### Crystals of two elements: densities

For 8 crystals of two elements, the table gives the densities calculated with BLYP+D3 in GPAW. The mean atomic mass is not a calculated result but follows from the formula.

| crystal | density (g/cm³) | mean atomic mass (u) |
|---|---|---|
| SiO2 (R32) | 2.0 | 20.03 |
| TiO2 (P4_2/mnm) | 4.1 | 26.62 |
| ZnO (wurtzite) | 5.5 | 40.69 |
| GaN (wurtzite) | 5.8 | 41.87 |
| ZnS (wurtzite) | 4.1 | 48.72 |
| SnO2 (P4_2/mnm) | 6.7 | 50.24 |
| HfS2 (CdI2 type) | 5.9 | 80.87 |
| TaS2 (P6_3/mmc) | 6.9 | 81.69 |

Crystals with a higher density mostly have a higher mean atomic mass as well. Compared with ZnS, ZnO has the higher density (5.5 g/cm³ against 4.1 g/cm³), yet its mean atomic mass, at 40.69 u against 48.72 u, is lower. More room per atom explains why ZnS is less dense than ZnO even with heavier atoms. Its volume per atom is 19.6 Å³, compared with 12.3 Å³ for ZnO, and density is mean atomic mass divided by volume per atom.